We calculated the distance to the site's neighbours, maximum gap near the Fermi level and change in volume per atom of 6 point defects in crystals that contain bismuth with PBE, using SIESTA. The results are shown in the table below.

```
crystal     crystal structure                     defect  mean distance to neighbours (Å)  max. gap near the Fermi level (eV)  change in volume (%)
SiBi12O20                 I23  H-doped, cell of 33 atoms                            2.237                                1.97                  −0.8
NaLaMg4Bi4               P2/m                     25% Te                            3.175                                0.55                  −0.8
AuBiO3                   Ama2                    16.7% N                            2.005                                0.50                  −0.5
BaMg2Bi2                P-3m1                   16.7% Sn                            2.937                                0.48                  −0.6
SrMg2Bi2                P-3m1                   8.33% Sn                            2.909                                0.41                  −0.4
Li2NbBiO6                 R-3                    8.33% P                            2.012                                0.31                  17.3
```

There is a tendency in the table: where the change in volume per atom is larger, the maximum gap near the Fermi level is usually smaller. It is a tendency, not a strict law, so some crystals may not follow it. AuBiO3 with 16.7% N does not follow this pattern. Its change in volume per atom of −0.5 % is larger than the −0.6 % of BaMg2Bi2 with 16.7% Sn, yet its maximum gap near the Fermi level, 0.50 eV, is larger than that of BaMg2Bi2 with 16.7% Sn (0.48 eV).